The table that follows reports the density of states near the Fermi level, density and volume per atom of 12 crystals of space group Cmmm, each calculated with SCAN+rVV10 in VASP 6.6.1.

```
crystal  DOS within 0.2 eV of the Fermi level (states/eV per atom)  density (g/cm³)  volume per atom (Å³)
TiMo                                                         1.107              7.6                  15.7
TaMo                                                         0.664             14.0                  16.4
NbMo                                                         0.593              9.5                  16.5
V4C3                                                         0.565              5.8                   9.8
Ta2Se5                                                       0.556              6.5                  27.8
Ta2S5                                                        0.497              5.1                  24.1
WMo                                                          0.482             14.9                  15.6
Ti4C3                                                        0.434              4.7                  11.4
Mo4C3                                                        0.393              9.0                  11.1
W4C3                                                         0.325             16.5                  11.1
Zr3NbC4                                                      0.215              6.9                  12.5
Zr3TaC4                                                      0.196              8.4                  12.4
```

The data give no clear sign that the volume per atom depends on the density in this set. Density equals mean atomic mass over volume per atom, and when these are given in u and Å³ the conversion factor to g/cm³ is 1.6605. Of all the entries, W4C3 reaches the highest density, 16.5 g/cm³, whereas Ti4C3 shows the lowest, 4.7 g/cm³.